Crystals of four elements: calculated maximum zone-centre phonon frequency without LO shift, effective electron mass, formation energy and minimum optical phonon frequency

Collected here are the maximum zone-centre phonon frequency without LO shift, effective electron mass, formation energy and minimum optical phonon frequency of 9 crystals of four elements. None of the values is taken from experiment, since each was obtained in a PBEsol calculation with VASP.

| crystal | max. phonon at Γ, no LO shift (cm⁻¹) | electron mass (mₑ) | formation energy (eV/atom) | min. optical phonon at Γ (cm⁻¹) |
|---|---|---|---|---|
| LiTa2AgO6 (R3) | 903 | 0.85 | -2.4016 | 64.91 |
| HfZnSi2O7 (C2) | 1126 | 0.49 | -2.8238 | 27.54 |
| MgZnCd2O4 (Pm) | 552 | 0.14 | -1.5472 | 66.73 |
| Sc4AlInN6 (C2/m) | 639 | 0.40 | -1.5226 | 145.35 |
| NaLi2LaP2 (P-3m1) | 405 | 0.41 | -0.9333 | 117.25 |
| ZrHfTi2O8 (P422) | 746 | 3.01 | -3.3632 | 117.34 |
| GaAg2BiS4 (I-42m) | 321 | 0.60 | -0.3153 | 25.22 |
| SrCaTi2O6 (Amm2) | 778 | 0.62 | -3.2532 | -36.57 |
| Ca2TiPbO6 (Fm-3m) | 835 | 0.38 | -2.3618 | -238.33 |

The formation energy and the maximum zone-centre phonon frequency without LO shift broadly move in opposite directions, so that crystals whose formation energy is higher usually have a lower maximum zone-centre phonon frequency without LO shift. One pair that departs from this trend is LiTa2AgO6 and ZrHfTi2O8. Although the formation energy of LiTa2AgO6 is higher (-2.4016 eV/atom compared with -3.3632 eV/atom), its maximum zone-centre phonon frequency without LO shift of 903 cm⁻¹ is higher than the 746 cm⁻¹ found for ZrHfTi2O8. Within the table, GaAg2BiS4 has the highest formation energy, at -0.3153 eV/atom, while ZrHfTi2O8 has the lowest, at -3.3632 eV/atom.

The table below gives the computed phonon frequencies. By convention, an imaginary frequency is entered as a negative number, and its appearance shows that the structure is not stable in this form.